Results for crystals of 5 elements: shear modulus and formation energy

For 8 crystals of 5 elements, the table gives the shear modulus and formation energy. These are calculated values, obtained with PBEsol in GPAW 26.7.0.

```
crystal,shear modulus (GPa),formation energy (eV/atom)
NaBeAgSnSe4 (I-4),13.6,-0.49
ZnBeGe2As2P2 (C2),51.0,-0.18
SiGeSn2Se4S4 (C2),10.3,-0.36
NaSrLiGeS4 (I-4),14.1,-1.24
Ga2CuAgTe2Se2 (C2),22.3,-0.32
Al2GaInSb2As2 (Fmm2),30.9,-0.20
K4Na4AsPCl2 (Pm),7.0,-0.81
ZnCd2HgSe3S (Pm),17.8,-0.52
```

- Crystals with a higher shear modulus mostly have a higher formation energy as well, though the trend is not strict.
- One exception is NaSrLiGeS4, with a shear modulus of 14.1 GPa and a formation energy of -1.24 eV/atom, compared with SiGeSn2Se4S4, with a shear modulus of 10.3 GPa and a formation energy of -0.36 eV/atom. Its shear modulus is higher, but its formation energy is lower.
- Crystals that contain sodium, 3 in this table, average 11.6 GPa in shear modulus, while the others average 26.5 GPa.